A table of 12 crystals that contain bromine is given below, with the bulk modulus, density and shear modulus of each. These quantities were computed with PET-OMAD-S, and UPET was used for the calculations.

<table>
<tr><th>crystal</th><th>bulk modulus (GPa)</th><th>density (g/cm³)</th><th>shear modulus (GPa)</th></tr>
<tr><td>Ag5IBrCl3 (Imm2)</td><td>49.7</td><td>6.41</td><td>8.8</td></tr>
<tr><td>Ag5Br2Cl3 (Immm)</td><td>54.5</td><td>6.30</td><td>8.8</td></tr>
<tr><td>Cs2ScCuBr6 (P4/mmm)</td><td>20.4</td><td>4.64</td><td>12.2</td></tr>
<tr><td>Li3AgBr4 (Pm-3m)</td><td>35.5</td><td>4.39</td><td>14.7</td></tr>
<tr><td>Cs2SnPbBrCl5 (P4/mmm)</td><td>24.5</td><td>4.00</td><td>10.1</td></tr>
<tr><td>RbBrO3 (R3m)</td><td>19.2</td><td>3.99</td><td>12.3</td></tr>
<tr><td>Cs2Sn2BrCl5 (Cmmm)</td><td>23.9</td><td>3.69</td><td>9.1</td></tr>
<tr><td>LiBr (rock salt)</td><td>29.8</td><td>3.64</td><td>19.1</td></tr>
<tr><td>K3I2Br (P4/mmm)</td><td>15.1</td><td>3.53</td><td>6.4</td></tr>
<tr><td>Rb2IBr (P4/mmm)</td><td>12.3</td><td>3.51</td><td>5.9</td></tr>
<tr><td>CsKBr2 (P4/mmm)</td><td>12.3</td><td>3.30</td><td>6.3</td></tr>
<tr><td>LiBr (wurtzite)</td><td>20.3</td><td>2.94</td><td>5.4</td></tr>
</table>

The highest density in the table is found for Ag5IBrCl3 (6.41 g/cm³), and the lowest density for LiBr (wurtzite) (2.94 g/cm³). It can be seen that bulk modulus and density mostly rise together: the crystals with a higher bulk modulus usually have a higher density. Not all crystals follow the trend, as LiBr (rock salt) and Cs2ScCuBr6 show. The bulk modulus is higher for LiBr (rock salt) (29.8 GPa versus 20.4 GPa), but the density of LiBr (rock salt), 3.64 g/cm³, is lower than that of Cs2ScCuBr6, 4.64 g/cm³. A second case of this kind is given by LiBr (wurtzite) and K3I2Br. The bulk modulus is 20.3 GPa for LiBr (wurtzite) and 15.1 GPa for K3I2Br, so it is higher for LiBr (wurtzite). The density, however, is 2.94 g/cm³ for LiBr (wurtzite) and 3.53 g/cm³ for K3I2Br, which means that it is lower for LiBr (wurtzite). When the mean density is taken separately, 5.70 g/cm³ is obtained for the 3 crystals that contain silver and 3.69 g/cm³ for the others.